The table covers 19 crystals that contain boron. Its columns give the band gaps, as calculated with GLLB-SC in GPAW 26.7.0. The calculations used structures relaxed beforehand with PBEsol. The mean atomic mass comes from the formula alone, not from the calculations.

| crystal | structure | band gap (eV) | mean atomic mass (u) |
|---|---|---|---|
| LiBC | P6_3/mmc | 2.03 | 10 |
| BN | zinc blende | 6.62 | 12 |
| B6P | R-3m | 3.61 | 14 |
| B2CS | R3m | 1.77 | 16 |
| BPO4 | I-4 | 11.64 | 18 |
| Al7BN8 | Pm | 6.54 | 19 |
| AlBP2 | R3m | 1.02 | 25 |
| AlBP2 | P3m1 | 0.88 | 25 |
| BaTiB2O6 | R-3 | 4.87 | 30 |
| B4SbP3 | P-43m | 1.34 | 32 |
| B3SbAsP | P3m1 | 0.79 | 43 |
| AlB3As4 | P-43m | 1.21 | 45 |
| B8Sb4AsP3 | I-4m2 | 0.96 | 46 |
| Al3BAs4 | P-43m | 1.03 | 49 |
| B4Sb3P | P-43m | 1.22 | 55 |
| Ba2Zr6BCl17 | I4/m | 1.93 | 55 |
| GaBAs2 | P-4m2 | 0.63 | 58 |
| Al2In2BAs5 | Cm | 0.79 | 67 |
| B3BiSbAs | P3m1 | 0.62 | 73 |

The band gap ranges from 0.62 eV for B3BiSbAs to 11.64 eV for BPO4. The table shows a tendency. The higher the mean atomic mass, the smaller the band gap, in most cases. The tendency does not hold for Ba2Zr6BCl17 and AlBP2 (P3m1). The mean atomic mass of Ba2Zr6BCl17 is higher: 55 u against 25 u. But its band gap is larger: 1.93 eV against 0.88 eV. The 7 crystals that contain arsenic have a mean band gap of 0.86 eV. The others have a mean of 3.62 eV.